Films that contain nitrogen and their computed surface energy, work function and density of states near the Fermi level

Using VASP with r2SCAN, the surface energy, work function and density of states near the Fermi level were calculated for 18 films that contain nitrogen, and the table below presents them side by side.

| crystal | crystal structure | film | surface energy (J/m²) | work function (eV) | DOS within 0.2 eV of the Fermi level (states/eV per atom) |
|---|---|---|---|---|---|
| HfMoN2(11-20) | P-6m2 | 5.4 Å | 1.112 | 3.5 | 0.2 |
| Ta2CN(11-20) | P3m1 | 4.8 Å | 1.561 | 3.7 | 0.4 |
| ThN(001) | rock salt | 15.4 Å | 1.260 | 2.3 | 0.4 |
| Ti2NbN3(001) | I4/mmm | 12.8 Å | 1.547 | 3.1 | 0.5 |
| ZrHfNbN3(11-20) | P3m1 | 7.9 Å | 2.654 | 3.2 | 0.5 |
| Zr3HfNbN5(010) | Imm2 | 4.5 Å | 1.523 | 2.6 | 0.5 |
| TaN(11-20) | WC type | 8.8 Å | 3.457 | 4.6 | 0.5 |
| Y4TaN5(110) | I4 | 5.3 Å | 1.903 | 2.5 | 0.5 |
| Ba2N(11-20) | R-3m | 3.9 Å | 0.211 | 1.7 | 0.5 |
| Hf4CN3(010) | C2/m | 4.8 Å | 3.397 | 3.5 | 0.5 |
| VMoN2(11-20) | P-6m2 | 7.0 Å | 2.774 | 4.4 | 0.5 |
| RuWN(100) | P4/nmm | 7.0 Å | 2.788 | 4.6 | 0.6 |
| ZrHf3N4(010) | C2/m | 4.8 Å | 3.020 | 3.5 | 0.6 |
| TaWN2(100) | Imm2 | 4.3 Å | 2.837 | 4.1 | 0.8 |
| Zr2N(001) | rutile | 8.2 Å | 2.354 | 3.0 | 0.8 |
| HfTiN(010) | Cmmm | 3.7 Å | 2.705 | 3.8 | 1.0 |
| V8N(100) | P4_2/mnm | 12.9 Å | 2.917 | 4.8 | 1.0 |
| Nb3CN2(010) | Amm2 | 4.6 Å | 3.322 | 4.1 | 1.1 |

- On the whole, the work function and the surface energy rise together: where the work function is larger, the surface energy is mostly higher too, with some exceptions.
- Compare VMoN2(11-20) with Hf4CN3(010): VMoN2(11-20) has the larger work function, 4.4 eV against 3.5 eV, while its surface energy of 2.774 J/m² is lower than the 3.397 J/m² of Hf4CN3(010).
- V8N(100) stands out with a work function of 4.8 eV, the largest in the table, while the work function of Ba2N(11-20), at 1.7 eV, is the smallest.